### Mean nearest-neighbour distance and surface energy in a set of films that contain tin

The table below lists the mean nearest-neighbour distance and surface energy of 17 films that contain tin, all calculated with PET-MAD-S 1.6 in UPET 0.3.1.

```
crystal            crystal structure    film  mean nearest-neighbour distance (Å)  surface energy (J/m²)
ZnSnN2(100)                   Pca2_1   8.9 Å                                 1.97                  1.358
ZrTiSn2(100)                  Pmn2_1   6.3 Å                                 2.85                  1.266
Ru2SnSeS2(010)                    Pc  18.1 Å                                 2.36                  1.022
La2Au2SnAs(11-20)              P-6m2   4.7 Å                                 2.83                  0.939
CuAg2Sn(100)                    Pmmn   9.4 Å                                 2.80                  0.801
CuAuSn2(10-10)                 P-3m1   7.5 Å                                 2.63                  0.778
Ag3Sn(0001)                 P6_3/mmc   4.7 Å                                 2.92                  0.685
BeAg2SnS4(100)                   I-4   5.6 Å                                 2.21                  0.646
CdAg2Sn(010)                  P2_1/m   4.8 Å                                 2.92                  0.638
PtSn4(001)                      Ccce  12.8 Å                                 2.70                  0.604
LiMgSn(110)             half-Heusler   6.7 Å                                 2.75                  0.565
CdSnTe2(11-20)                  R-3m   6.5 Å                                 2.89                  0.384
SnSb(100)                     P4/mmm  15.5 Å                                 2.97                  0.356
CdSn4Se5(100)                   I4/m   4.7 Å                                 2.71                  0.333
Sn2Te5(010)                     C2/m  10.7 Å                                 2.85                  0.310
Sn2PbS3(10-10)                 P-3m1  10.8 Å                                 2.67                  0.268
Sn2PbSe3(11-20)                P-3m1   4.2 Å                                 2.76                  0.176
```

If we set the mean nearest-neighbour distance against the surface energy, no clear pattern emerges for these crystals. By mean nearest-neighbour distance alone, La2Au2SnAs(11-20) (2.83 Å) and Sn2Te5(010) (2.85 Å) are hard to tell apart. Their surface energies, 0.939 J/m² and 0.310 J/m², are clearly different. The surface energy spans from 0.176 J/m² for Sn2PbSe3(11-20) up to 1.358 J/m² for ZnSnN2(100).